The table lists the change in volume per atom and distance to the site's neighbours of 15 point defects in crystals that contain titanium. All values were calculated with PBE in VASP 6.6.1.

```json
[
  {"crystal": "HfTiCN", "crystal structure": "P4/mmm", "defect": "W-doped, cell of 32 atoms", "change in volume (%)": -0.033, "mean distance to neighbours (Å)": 2.24},
  {"crystal": "Ti3CoRuMo", "crystal structure": "P4mm", "defect": "16.7% Ta, +0.5% biaxial strain in the (001) plane", "change in volume (%)": 0.553, "mean distance to neighbours (Å)": 2.72},
  {"crystal": "HfTiPb2O6", "crystal structure": "Pmm2", "defect": "8.33% Cl", "change in volume (%)": 10.573, "mean distance to neighbours (Å)": 2.72},
  {"crystal": "Ti3NiSi4", "crystal structure": "Pm", "defect": "25% As", "change in volume (%)": 2.211, "mean distance to neighbours (Å)": 2.64},
  {"crystal": "TiFeSb", "crystal structure": "half-Heusler", "defect": "Zr-doped, cell of 24 atoms", "change in volume (%)": 1.413, "mean distance to neighbours (Å)": 2.64},
  {"crystal": "Ba2TiNbO6", "crystal structure": "P4/mmm", "defect": "Sn-doped, cell of 40 atoms", "change in volume (%)": 1.448, "mean distance to neighbours (Å)": 2.09},
  {"crystal": "Ti2CoNiSi2", "crystal structure": "Pmn2_1", "defect": "12.5% Hf", "change in volume (%)": 1.478, "mean distance to neighbours (Å)": 2.76},
  {"crystal": "ZrTiC2", "crystal structure": "R-3m", "defect": "7.14% P", "change in volume (%)": 3.218, "mean distance to neighbours (Å)": 2.43},
  {"crystal": "TiAl2", "crystal structure": "I4_1/amd", "defect": "Zn-doped, cell of 24 atoms", "change in volume (%)": -0.308, "mean distance to neighbours (Å)": 2.82},
  {"crystal": "Ti2AlC", "crystal structure": "P6_3/mmc", "defect": "Ga-doped, cell of 32 atoms", "change in volume (%)": -0.163, "mean distance to neighbours (Å)": 2.97},
  {"crystal": "Ti3WC4", "crystal structure": "R-3m", "defect": "Hf-doped, cell of 32 atoms", "change in volume (%)": 1.496, "mean distance to neighbours (Å)": 2.23},
  {"crystal": "ZrTi2N3", "crystal structure": "Immm", "defect": "Nb-doped, cell of 30 atoms", "change in volume (%)": -0.992, "mean distance to neighbours (Å)": 2.21},
  {"crystal": "ZrHf2Ti2N5", "crystal structure": "I4/mmm", "defect": "20% O", "change in volume (%)": 0.076, "mean distance to neighbours (Å)": 2.26},
  {"crystal": "TiMo3N4", "crystal structure": "P-6m2", "defect": "6.25% S", "change in volume (%)": 3.011, "mean distance to neighbours (Å)": 2.33},
  {"crystal": "ZrTiGe2O8", "crystal structure": "Immm", "defect": "Al-doped, cell of 36 atoms", "change in volume (%)": -0.208, "mean distance to neighbours (Å)": 1.96}
]
```

For these crystals, the distance to the site's neighbours cannot be told from the change in volume per atom. No clear relation is found. Of all entries, the distance to the site's neighbours of Ga-doped Ti2AlC is largest (2.97 Å). That of Al-doped ZrTiGe2O8 is smallest (1.96 Å). Averaged over the 4 crystals that contain zirconium, the distance to the site's neighbours is 2.21 Å. Averaged over the others, it is 2.56 Å.